Listed here are 6 crystals of space group Fm-3m with their degree of spin polarisation near the Fermi level, net spin moment per atom, density of states near the Fermi level and Fermi velocity, calculated with PBE in SIESTA 5.4.2. Structural relaxation had been done with PBEsol before these calculations.

```
crystal  degree of spin polarisation (%)  net moment per atom (μB)  DOS within 0.2 eV of the Fermi level (states/eV per atom)  mean Fermi velocity (×10⁵ m/s)
Fe3Rh                              13.92                      2.30                                                      0.527                           3.370
Fe3Pd                              70.51                      2.18                                                      0.918                           2.557
Fe3Sn                              41.45                      1.62                                                      0.820                           3.542
GaFe3                              42.52                      1.54                                                      0.857                           2.722
AlFe3                              48.60                      1.49                                                      0.822                           2.702
Ni3Pd                              66.48                      0.52                                                      1.622                           2.319
```

The Fermi velocity ranges from 2.319 ×10⁵ m/s for Ni3Pd to 3.542 ×10⁵ m/s for Fe3Sn. Crystals with a higher Fermi velocity mostly have a lower density of states near the Fermi level. The tendency does not hold for Fe3Sn and Fe3Rh. Although the Fermi velocity of Fe3Sn is higher (3.542 ×10⁵ m/s against 3.370 ×10⁵ m/s), its density of states near the Fermi level is higher (0.820 states/eV per atom against 0.527 states/eV per atom).